The table lists the mean nearest-neighbour distance and minimum optical phonon frequency of 18 crystals of space group Pmn2_1, calculated with SevenNet-l3i5 in SevenNet.

| crystal | mean nearest-neighbour distance (Å) | min. optical phonon at Γ (cm⁻¹) |
|---|---|---|
| TiCO4 | 1.518 | -748 |
| CaPbH4 | 2.288 | 17 |
| Cu2HgSiO4 | 1.819 | 17 |
| Cu2HgSiTe4 | 2.609 | 27 |
| InAlSb2 | 2.737 | 30 |
| LaAlNiSb | 2.686 | 42 |
| Zn2GaAgS4 | 2.347 | 44 |
| GaAlSb2 | 2.679 | 47 |
| BaCaH4 | 2.389 | 49 |
| CoPtSi2 | 2.334 | 51 |
| NiCuAgSn | 2.625 | 58 |
| InNi2Bi | 2.643 | 67 |
| CoPtB2 | 1.954 | 71 |
| Mn2GaB | 2.106 | 75 |
| Si3Ge | 2.384 | 108 |
| NiRuSiGe | 2.403 | 110 |
| MnCoB2 | 1.969 | 173 |
| AlBN2 | 1.644 | 255 |

The mean nearest-neighbour distance does not follow the minimum optical phonon frequency in any clear way for these crystals. The minimum optical phonon frequency ranges from -748 cm⁻¹ for TiCO4 to 255 cm⁻¹ for AlBN2.

In the phonon table, negative frequencies stand for imaginary frequencies. They show that the structure is not stable in this form.